**Worked example: minimum direct gaps of crystals that contain nitrogen**

The minimum direct gaps of 14 crystals that contain nitrogen were calculated with r2SCAN. The program was VASP. The results are in the table. The crystal structures were relaxed beforehand with PBE. The mean atomic mass does not come from the calculations. It is found from the formula alone. These calculations do not show whether all of these crystals can be made. Some exist only on paper.

```
crystal     structure  mean atomic mass (u)  minimum direct gap (eV)
Al2GaB2N5         R3m                    22                    3.908
ScAl3N4         P-43m                    23                    4.179
ScAl3N4            Cm                    23                    4.299
YAl4N5           Immm                    27                    2.394
Al2GaN3            Cm                    28                    3.682
YAl2GaN4         Cmmm                    34                    2.658
Y2Sc3AlN6        P3m1                    35                    2.006
Sc4InN5          R-3m                    36                    1.826
Sc3InN4          R-3m                    38                    2.064
ScAl2In2N5        R3m                    40                    1.431
YAl2In3N6          Cm                    48                    1.291
Ge3Sn3N8           Pm                    49                    0.929
AlGa3In4N8        P-4                    50                    0.825
Sc2BiN3          Immm                    57                    1.325
```

The minimum direct gap and the mean atomic mass mostly move in opposite ways. A crystal with a larger minimum direct gap usually has a lower mean atomic mass. Sc2BiN3 has a larger minimum direct gap than Ge3Sn3N8 (1.325 eV against 0.929 eV). Yet its mean atomic mass is higher: 57 u against 49 u. 5 crystals in the table contain indium. Their mean minimum direct gap is 1.487 eV. The other crystals have a mean minimum direct gap of 2.820 eV.